Below are 20 crystals that contain fluorine. The columns give their maximum atomic spin moments. These values come from r2SCAN calculations in VASP 6.6.1. The structures used here come from a relaxation with PBE+U. The mean atomic mass does not come from the calculations. The formula fixes it.

```
crystal     structure  max. spin moment of an atom (μB)  mean atomic mass (u)
Tl2FeNiF7        Imma                              4.25                    60
Ba2CrO3F       P4/nmm                              2.82                    56
RbNiPtF5         Imma                              1.74                    54
VMnHg2F10      P2_1/c                              3.83                    50
Cs2SrCo2F8       R-3m                              2.70                    48
Cs2MgNiF6      P4/mmm                              1.76                    46
NiAg2F5          C2/c                              1.83                    46
Cs3RbV2F12      P-4m2                              0.96                    45
FeReF7         P2_1/m                              3.78                    42
CrSbO2F2         C2/c                              2.84                    41
FeRuO2F2         C2/c                              4.17                    38
NiCu2F4          Imma                              1.72                    37
Rb2MnNiF8      P2_1/c                              2.97                    36
K2CoF5           C2/m                              3.20                    29
KVMnF6           Imma                              4.61                    29
RbMg3NiF9       P-6c2                              1.78                    28
K2LiV3F12        R-3m                              1.87                    26
LiTiMnF6         P321                              4.63                    25
Na2VF6       P4_2/mnm                              0.97                    23
Li5V2F13         C2/m                              0.99                    19
```

The largest maximum atomic spin moment belongs to LiTiMnF6, with 4.63 μB. The smallest belongs to Cs3RbV2F12, with 0.96 μB. The maximum atomic spin moment and the mean atomic mass seem unrelated in this set.